Calculations with PET-MAD-S 1.6+D3(BJ) in UPET 0.3.1 provide the maximum shift of a host atom, defect formation energy and outward shift of the neighbours of the 7 sulfur vacancies shown in the table below.

| crystal | crystal structure | defect | max. shift of a host atom (Å) | defect formation energy (eV) | mean outward shift of neighbours (Å) |
|---|---|---|---|---|---|
| TiS3 | P2_1/m | S vacancy (site 3 of 3), −1% biaxial strain in the (001) plane, cell of 31 atoms | 0.9 | −1.216 | −0.93 |
| SiSnSe2S2 | C2 | S vacancy, +3% biaxial strain in the (001) plane, cell of 29 atoms | 0.6 | 2.076 | −0.21 |
| CdS | R3m | S vacancy, −0.75% biaxial strain in the (111) plane, cell of 31 atoms | 0.6 | 1.252 | −0.33 |
| In2SeS | R3m | S vacancy, cell of 27 atoms | 0.3 | 2.965 | −0.33 |
| Al4SeS3 | P3m1 | S vacancy (site 1 of 3), cell of 31 atoms | 0.2 | 4.292 | −0.21 |
| Mo4Te3S5 | Cm | S vacancy (site 5 of 5), cell of 23 atoms | 0.2 | 3.182 | 0.07 |
| W2Se3S | P3m1 | S vacancy, cell of 23 atoms | 0.0 | 4.174 | 0.00 |

At the extremes of the table are the S vacancy in Al4SeS3, whose defect formation energy of 4.292 eV is the highest defect formation energy listed, and the S vacancy in TiS3, whose defect formation energy of −1.216 eV is the lowest defect formation energy. The table shows a broad inverse tendency: where the defect formation energy is higher, the maximum shift of a host atom is usually smaller. One departure concerns the S vacancy in Al4SeS3 and the S vacancy in W2Se3S. With a defect formation energy of 4.292 eV, the S vacancy in Al4SeS3 exceeds the S vacancy in W2Se3S (4.174 eV), while its maximum shift of a host atom, at 0.2 Å, is larger than that of the S vacancy in W2Se3S, at 0.0 Å. The mean defect formation energy is 3.377 eV among the 4 crystals that contain selenium and 1.073 eV among those that do not. All defects are taken to be neutral. Their energies are given for atoms exchanged with the pure elements.